Table 1 gives calculated values of formation energies for 8 crystals that contain indium. The calculations used PBEsol and were run in Quantum ESPRESSO 7.5. Unlike the other columns, the mean atomic mass comes from the formula alone.

```
crystal       structure  formation energy (eV/atom)  mean atomic mass (u)
GaIn2SbN4          P3m1                        0.13                    60
AlIn4Sb5           Imm2                       -0.08                   110
In5Sb3AsP           R3m                       -0.09                   105
In4N3Cl3             Cm                       -0.19                    61
Al3Ga5In2N10         Pm                       -0.40                    40
Al5InAs5P            Cm                       -0.41                    55
Sc3In2N5           Immm                       -1.18                    43
Al7InN8              Cm                       -1.29                    26
```

GaIn2SbN4 shows the highest formation energy in the table, with 0.13 eV/atom. Al7InN8 lies at the other end, with -1.29 eV/atom. In most cases, a higher mean atomic mass goes with a higher formation energy. In5Sb3AsP runs against this tendency when compared with GaIn2SbN4. Its mean atomic mass is higher, with 105 u as opposed to 60 u. Its formation energy, however, is lower, with -0.09 eV/atom as opposed to 0.13 eV/atom. A mean formation energy of -0.01 eV/atom is found for the 3 crystals that contain antimony. The other crystals give a mean of -0.69 eV/atom.

Whether every crystal listed here can be synthesised is not settled by such calculations. Some are known only from theory.